Crystals that contain tungsten: formation energy and Fermi velocity

Using vdW-DF in SIESTA 5.4.2, we calculated the formation energy and Fermi velocity of 7 crystals that contain tungsten, and the results are listed below.

```
crystal  structure  formation energy (eV/atom)  mean Fermi velocity (×10⁵ m/s)
TiTaW2        Pmmm                       -0.02                             4.3
NbW           Cmme                       -0.04                             5.9
TaVW2         Pmmm                       -0.06                             4.7
TaW2Mo        Pmmm                       -0.11                             7.3
TaW2Mo       F-43m                       -0.11                             7.5
WN        wurtzite                       -0.28                             3.8
NbWCN          R3m                       -0.46                             5.7
```

For Fermi velocity, the extremes are TaW2Mo (F-43m) (7.5 ×10⁵ m/s), with the highest value, and WN (3.8 ×10⁵ m/s), with the lowest value. No clear pattern connects Fermi velocity with formation energy across the table.